**Computed outward shift of the neighbours and maximum shift of a host atom for indium vacancies**

Below are the outward shift of the neighbours and maximum shift of a host atom of 13 indium vacancies. All values come from calculations with PBEsol in VASP 6.6.1.

| crystal | crystal structure | defect | mean outward shift of neighbours (Å) | max. shift of a host atom (Å) |
|---|---|---|---|---|
| In3Au2Sn | R3m | In vacancy (site 3 of 3), cell of 23 atoms | 0.037 | 0.117 |
| Al2GaInSb4 | P3m1 | In vacancy, cell of 31 atoms | -0.453 | 0.499 |
| Sc2InN3 | I4/mmm | In vacancy, cell of 29 atoms | 0.139 | 0.170 |
| Al4InN5 | R3m | In vacancy, cell of 39 atoms | 0.025 | 0.180 |
| InFeO3 | P6_3/mmc | In vacancy, cell of 29 atoms | 0.215 | 0.215 |
| InAlSb2 | P-4m2 | In vacancy, cell of 31 atoms | -0.410 | 0.470 |
| GaInN2 | P3m1 | In vacancy (site 1 of 3), cell of 35 atoms | 0.084 | 0.197 |
| LaInPt4 | I-4m2 | In vacancy, +1% biaxial strain in the (001) plane, cell of 23 atoms | -0.020 | 0.242 |
| In5As4P | R3m | In vacancy (site 4 of 5), cell of 29 atoms | -0.349 | 0.378 |
| AlIn2P3 | P-3m1 | In vacancy, cell of 23 atoms | 0.043 | 0.099 |
| GaIn2N3 | P3m1 | In vacancy (site 1 of 4), cell of 35 atoms | 0.125 | 0.202 |
| YSc2InN4 | I-4m2 | In vacancy, cell of 31 atoms | 0.108 | 0.113 |
| GaInBAs3 | P3m1 | In vacancy, cell of 23 atoms | -0.434 | 0.545 |

At 0.545 Å, the maximum shift of a host atom of the In vacancy in GaInBAs3 is the largest in the set. That of the In vacancy in AlIn2P3, 0.099 Å, is the smallest. The outward shift of the neighbours and the maximum shift of a host atom tend to move in opposite directions: crystals with a larger outward shift of the neighbours mostly show a smaller maximum shift of a host atom. Compare the In vacancy in InFeO3 and the In vacancy in In3Au2Sn. Although the outward shift of the neighbours of the In vacancy in InFeO3 is larger (0.215 Å against 0.037 Å), its maximum shift of a host atom (0.215 Å) is larger than the 0.117 Å of the In vacancy in In3Au2Sn. Of the entries, 5 contain nitrogen, and their mean maximum shift of a host atom is 0.172 Å, compared with 0.321 Å for the remaining crystals.